For 11 oxygen interstitials in crystals that contain nitrogen, PBEsol calculations in Quantum ESPRESSO yield the gap between filled and empty levels, maximum shift of a host atom and defect formation energy shown in the table.

```
crystal    crystal structure                                                                      defect  gap between filled and empty levels (eV)  max. shift of a host atom (Å)  defect formation energy (eV)
Zr4Ru2N                Fd-3m                                            O interstitial, cell of 29 atoms                                      0.00                           0.05                        -4.747
Al2PN                    R3m  O interstitial, −1.5% biaxial strain in the (0001) plane, cell of 29 atoms                                      0.00                           0.66                        -2.175
Sc5AlInN7                 Cm                                            O interstitial, cell of 29 atoms                                      0.92                           0.50                        -0.005
GaInN2                  P3m1                                            O interstitial, cell of 37 atoms                                      0.40                           0.61                         0.392
Al2B4PN5                C222                                            O interstitial, cell of 25 atoms                                      2.07                           0.70                         0.515
Ga2InN3                P-3m1                                            O interstitial, cell of 25 atoms                                      0.66                           0.69                         1.046
Ge3N4                   P31c                                            O interstitial, cell of 29 atoms                                      2.26                           0.23                         1.120
Si3Ge3N8                 P-6                                            O interstitial, cell of 29 atoms                                      3.00                           0.16                         1.123
Hf3N4                  I-43d                                            O interstitial, cell of 29 atoms                                      1.23                           0.53                         1.238
Al3Ga2BN6               P31m                                            O interstitial, cell of 37 atoms                                      2.82                           0.54                         1.273
Si3N4                  I-43d                                            O interstitial, cell of 29 atoms                                      3.24                           0.51                         1.881
```

At 0.70 Å, the maximum shift of a host atom of the O interstitial in Al2B4PN5 is the largest in the set. The O interstitial in Zr4Ru2N has the smallest, 0.05 Å. These results do not tie the maximum shift of a host atom to the gap between filled and empty levels in any consistent way. The 4 crystals that contain aluminium have a mean maximum shift of a host atom of 0.60 Å, the others 0.40 Å. Each defect is neutral, and its energy counts atoms as exchanged with the pure elements.